### Table of shear modulus, bulk modulus and volume per atom for crystals of space group Imma

The table lists the shear modulus, bulk modulus and volume per atom of 13 crystals of space group Imma, as calculated with PBEsol in the unnamed plane-wave code.

| crystal | shear modulus (GPa) | bulk modulus (GPa) | volume per atom (Å³) |
|---|---|---|---|
| Ca3GeS | 17 | 41.1 | 27.5 |
| Sn3PbSeS3 | 32 | 59.6 | 24.8 |
| Ca3GeO | 37 | 62.5 | 20.4 |
| MgZnGeS4 | 24 | 74.7 | 19.3 |
| Y2Cu2SeSO2 | 42 | 96.4 | 15.2 |
| LiPTeO6 | 110 | 148.3 | 11.6 |
| ScMnCo | 68 | 168.3 | 13.2 |
| TaAlCu | 115 | 183.7 | 14.2 |
| ScInN2 | 116 | 195.1 | 11.9 |
| TiTaC | 48 | 198.9 | 13.2 |
| TiTaW | 67 | 211.0 | 16.6 |
| AlCuW | 132 | 218.2 | 13.2 |
| ScTaC2 | 190 | 254.0 | 11.4 |

A tendency is seen for the shear modulus to be lower in crystals whose volume per atom is larger. This does not hold for AlCuW and LiPTeO6. The volume per atom of AlCuW is larger, 13.2 Å³ against 11.6 Å³, while its shear modulus is higher, 132 GPa against 110 GPa. In addition, TaAlCu deviates from the tendency when compared with ScMnCo. Its volume per atom is larger (14.2 Å³ compared with 13.2 Å³), whereas its shear modulus is higher than that of ScMnCo (115 GPa compared with 68 GPa). The volume per atom ranges from 11.4 Å³ for ScTaC2 to 27.5 Å³ for Ca3GeS. A mean volume per atom of 22.4 Å³ is found for the 3 crystals that contain germanium, compared with 14.5 Å³ for the rest.